### Survey of bulk modulus, maximum zone-centre phonon frequency without LO shift, transverse speed of sound and density across crystals of space group C2/m

For 11 crystals of space group C2/m, the bulk modulus, maximum zone-centre phonon frequency without LO shift, transverse speed of sound and density were calculated with MACE-MPA-0 using MACE, and the results are collected in the table below.

<table>
<tr><th>crystal</th><th>bulk modulus (GPa)</th><th>max. phonon at Γ, no LO shift (cm⁻¹)</th><th>transverse speed of sound (km/s)</th><th>density (g/cm³)</th></tr>
<tr><td>Mg4Ni3</td><td>67.68</td><td>301</td><td>2.5</td><td>3.967</td></tr>
<tr><td>NaLaSn2O6</td><td>47.25</td><td>695</td><td>2.4</td><td>4.594</td></tr>
<tr><td>Al6GaInN8</td><td>240.39</td><td>756</td><td>5.5</td><td>5.140</td></tr>
<tr><td>ZrTiCo4Si4</td><td>187.91</td><td>473</td><td>4.0</td><td>6.095</td></tr>
<tr><td>Zr2Ti3N5</td><td>238.29</td><td>547</td><td>4.5</td><td>6.121</td></tr>
<tr><td>HfPtSn2Se8</td><td>26.35</td><td>194</td><td>1.5</td><td>6.392</td></tr>
<tr><td>LiAg3Rh2O6</td><td>91.84</td><td>525</td><td>2.3</td><td>6.796</td></tr>
<tr><td>Sr3Pt2O7</td><td>121.56</td><td>598</td><td>2.6</td><td>7.540</td></tr>
<tr><td>MnCoNi6</td><td>188.69</td><td>247</td><td>3.3</td><td>8.629</td></tr>
<tr><td>Co2Cu2Ag</td><td>128.00</td><td>211</td><td>1.9</td><td>9.090</td></tr>
<tr><td>W6Mo</td><td>359.05</td><td>226</td><td>2.9</td><td>17.815</td></tr>
</table>

As a rule, though not without exceptions, the crystals with a higher transverse speed of sound are also those with a higher bulk modulus. An exception is Mg4Ni3 compared with Co2Cu2Ag: although the transverse speed of sound of Mg4Ni3 is higher (2.5 km/s against 1.9 km/s), its bulk modulus is lower (67.68 GPa against 128.00 GPa). In terms of bulk modulus, W6Mo (359.05 GPa) and HfPtSn2Se8 (26.35 GPa) mark the two ends of the range.